### Films with (001) faces, surface energy and mean nearest-neighbour distance

I ran MACE-MPA-0 calculations in MACE 0.3.16 for 14 films with (001) faces, and the table collects their surface energy and mean nearest-neighbour distance.

\begin{tabular}{lrrrr}
\hline
crystal & crystal structure & film & surface energy (J/m²) & mean nearest-neighbour distance (Å) \\
\hline
YbTe(001) & rock salt & 9.3 Å & 0.430 & 3.10 \\
AlAu2(001) & I4/mmm & 13.1 Å & 1.031 & 2.76 \\
ScTaO4(001) & P2/c & 5.1 Å & 1.083 & 1.92 \\
PbO2(001) & rutile & 6.8 Å & 1.134 & 2.13 \\
LuTaO4(001) & P2/c & 7.9 Å & 1.343 & 1.95 \\
PdSi(001) & Pnma & 9.1 Å & 1.465 & 2.45 \\
MgSn2O5(001) & Cmcm & 10.2 Å & 1.530 & 2.00 \\
NiPt3(001) & C2/c & 6.6 Å & 1.555 & 2.66 \\
Ti2MoSi6(001) & C222 & 6.5 Å & 1.685 & 2.58 \\
Co2SiGe(001) & P2\_1 & 8.9 Å & 1.727 & 2.28 \\
Al4Ni3(001) & C2/m & 18.6 Å & 1.882 & 2.44 \\
TiC(001) & rock salt & 8.7 Å & 2.168 & 2.10 \\
Mn2Fe3(001) & C2/m & 4.4 Å & 2.427 & 2.43 \\
VW2(001) & Fmmm & 13.0 Å & 3.358 & 2.68 \\
\hline
\end{tabular}

I see no clear relation between mean nearest-neighbour distance and surface energy in this table. The highest surface energy in the table belongs to VW2(001) (3.358 J/m²), the lowest to YbTe(001) (0.430 J/m²).